We calculated the mean nearest-neighbour distance and formation energy of 13 crystals that contain silicon. The method was PET-MAD-S 1.6, and the runs were done in UPET. The mean atomic mass is not a calculated result. It follows directly from the formula.

```
crystal,structure,mean nearest-neighbour distance (Å),mean atomic mass (u),formation energy (eV/atom)
SiC,WC type,2.060,20.05,1.071
Si2C,I4_1/amd,1.902,22.73,0.121
Ti3WSi4,Pmm2,2.621,54.97,-0.354
Si2Ge,Pm,2.378,42.93,0.387
Si5C,I-4m2,2.162,25.41,0.227
Hf2TiWSi8,C222,2.574,67.78,-0.400
Si2C,C222_1,1.927,22.73,0.417
LaAg3Si2,P6/mmm,2.772,86.45,-0.101
SiGe,Pm,2.385,50.36,0.013
TiIrSi,Pnma,2.481,89.39,-1.096
LaSi2,I4_1/amd,2.620,65.03,-0.703
BeSiAs2,R3m,2.278,46.74,-0.243
SiC3,P-4m2,1.691,16.03,0.378
```

SiC has the highest formation energy here, 1.071 eV/atom. TiIrSi has the lowest, -1.096 eV/atom. Now compare the mean atomic mass with the formation energy. Crystals whose mean atomic mass is higher mostly have a lower formation energy. This is a tendency, not a strict rule. Compare Si2Ge with Si2C (I4_1/amd). The mean atomic mass is 42.93 u for Si2Ge and 22.73 u for Si2C (I4_1/amd). The formation energy is 0.387 eV/atom for Si2Ge and 0.121 eV/atom for Si2C (I4_1/amd). So here the trend breaks, since the formation energy of Si2Ge is higher.